We use VASP to calculate, with PBE, the band gap, electron affinity and ionisation energy of 11 films with (110) faces that contain sulfur. The table collects the results.

| crystal | crystal structure | film | band gap (eV) | electron affinity (eV) | ionisation energy (eV) |
|---|---|---|---|---|---|
| ZnS(110) | zinc blende | 3.8 Å | 2.83 | 3.306 | 6.1 |
| LiGaS2(110) | I-42d | 10.0 Å | 2.73 | 3.574 | 6.3 |
| Na2S(110) | antifluorite | 13.9 Å | 2.22 | 2.347 | 4.6 |
| CuBS2(110) | I-42d | 3.6 Å | 2.12 | 3.718 | 5.8 |
| LiPS3(110) | C2/m | 5.6 Å | 2.09 | 4.326 | 6.4 |
| LaSO(110) | Cmce | 10.9 Å | 1.81 | 1.889 | 3.7 |
| PbS(110) | rock salt | 4.2 Å | 1.78 | 3.036 | 4.8 |
| CdS(110) | zinc blende | 6.2 Å | 1.76 | 4.130 | 5.9 |
| Ga2Ag2SeS3(110) | – | 8 Å, Se at the surface | 1.68 | 4.170 | 5.9 |
| SnPb2S3(110) | I4/mmm | 6.0 Å | 1.44 | 2.905 | 4.3 |
| Ba3ZnP2S(110) | P4/mmm | 9.9 Å | 0.48 | 2.832 | 3.3 |

Where the ionisation energy is higher, the electron affinity tends to be larger too. Compare LiGaS2(110) and Ga2Ag2SeS3(110). The ionisation energy of LiGaS2(110) is higher, 6.3 eV against 5.9 eV, but its electron affinity is smaller: 3.574 eV against 4.170 eV. We find the largest electron affinity for LiPS3(110), at 4.326 eV, and the smallest electron affinity for LaSO(110), at 1.889 eV.